### Calculated isotopically pure lattice thermal conductivity at 300 K and Debye temperature for crystals of three elements

The table below lists the isotopically pure lattice thermal conductivity at 300 K and Debye temperature of 6 crystals of three elements, all calculated with r2SCAN in the unnamed plane-wave code.

```
crystal                   lattice thermal conductivity at 300 K, single isotopes (W/(m K))  elastic Debye temperature (K)
HgZnTe2 (P-4m2)                                                                       1.85                            173
KTaO3 (cubic perovskite)                                                             14.44                            621
ZnCdO2 (P-4m2)                                                                       18.27                            281
Ga5InAs6 (P3m1)                                                                      21.18                            325
Ga2SbP (P-4m2)                                                                       29.42                            336
Al6AsN5 (P31m)                                                                       51.20                            783
```

On the whole, a higher Debye temperature goes along with a higher isotopically pure lattice thermal conductivity at 300 K in this set. One pair that goes against the trend is KTaO3 and Ga5InAs6. The Debye temperature is 621 K for KTaO3 and 325 K for Ga5InAs6, while the isotopically pure lattice thermal conductivity at 300 K is 14.44 W/(m K) and 21.18 W/(m K), so the isotopically pure lattice thermal conductivity at 300 K of KTaO3 is lower despite its higher Debye temperature. Looking at the isotopically pure lattice thermal conductivity at 300 K, the extremes are Al6AsN5 at 51.20 W/(m K) and HgZnTe2 at 1.85 W/(m K).